Films with (010) faces and their electron affinity, ionisation energy and minimum direct gap

The table lists the electron affinity, ionisation energy and minimum direct gap of 9 films with (010) faces, calculated with HSE06@PBE in GPAW 26.7.0. Structural relaxation was carried out earlier with a separate method, r2SCAN.

```
crystal         crystal structure    film  electron affinity (eV)  ionisation energy (eV)  minimum direct gap (eV)
YNbO4(010)                   C2/c  10.9 Å                   2.785                     8.3                      5.6
ZrHfO4(010)                  Pmmn   7.1 Å                   1.606                     7.1                      5.5
SiGeO4(010)                  Cmmm  12.3 Å                   4.752                     9.1                      4.4
PbCl2(010)                   Pnma   4.5 Å                   3.660                     7.9                      4.3
Ta2O5(010)                   Cmmm  13.0 Å                   3.984                     6.8                      3.9
Cd4TeSeS2(010)                 Cm   4.3 Å                   3.399                     6.5                      3.1
ZnCdTe2(010)                   Cm   4.4 Å                   2.985                     5.8                      2.9
GaAlN2(010)                    Cm   4.7 Å                   3.442                     6.3                      2.8
Ga6As5P(010)                   Cm  11.9 Å                   3.748                     5.3                      1.9
```

Of all crystals listed, SiGeO4(010) has the highest ionisation energy (9.1 eV), while Ga6As5P(010) has the lowest ionisation energy (5.3 eV). The minimum direct gap mostly increases with the ionisation energy, so a higher ionisation energy usually means a larger minimum direct gap.

A departure from this pattern appears for SiGeO4(010) and YNbO4(010). The ionisation energy is higher for SiGeO4(010) (9.1 eV) than for YNbO4(010) (8.3 eV), yet the minimum direct gap is smaller for SiGeO4(010) (4.4 eV) than for YNbO4(010) (5.6 eV). The 4 crystals that contain oxygen have a mean ionisation energy of 7.8 eV, compared with 6.4 eV for the others.